# Computed elastic constant C12, volume per atom, Poisson's ratio and maximum zone-centre phonon frequency without LO shift of crystals of space group I-4

The elastic constant C12, volume per atom, Poisson's ratio and maximum zone-centre phonon frequency without LO shift of 9 crystals of space group I-4, calculated at the SevenNet-l3i5+D3(BJ) level with SevenNet 0.13.0, are listed in the table.

```
crystal    C12 (GPa)  volume per atom (Å³)  Poisson's ratio  max. phonon at Γ, no LO shift (cm⁻¹)
HfZn4SiO8        105                 12.65             0.38                                   830
InCu2BSe4         62                 20.46             0.36                                   555
GaIn4Sb5          33                 33.65             0.36                                   195
Zn4SiGeO8        110                 11.95             0.36                                   867
AlCu2BSe4         62                 18.98             0.34                                   560
GaCu2BSe4         60                 19.08             0.34                                   548
ZrHfGe2O8        175                 10.54             0.33                                   762
Hf2SiGeO8        189                 10.06             0.33                                   829
ScBiO4             2                 28.34             0.25                                   765
```

A broad inverse correlation between volume per atom and elastic constant C12 is observed, with a larger volume per atom mostly going together with a lower elastic constant C12. One counterexample is found in InCu2BSe4, whose volume per atom is larger than that of GaCu2BSe4 (20.46 Å³ against 19.08 Å³) while its elastic constant C12 is higher (62 GPa against 60 GPa). The elastic constants C12 range from 2 GPa for ScBiO4 to 189 GPa for Hf2SiGeO8.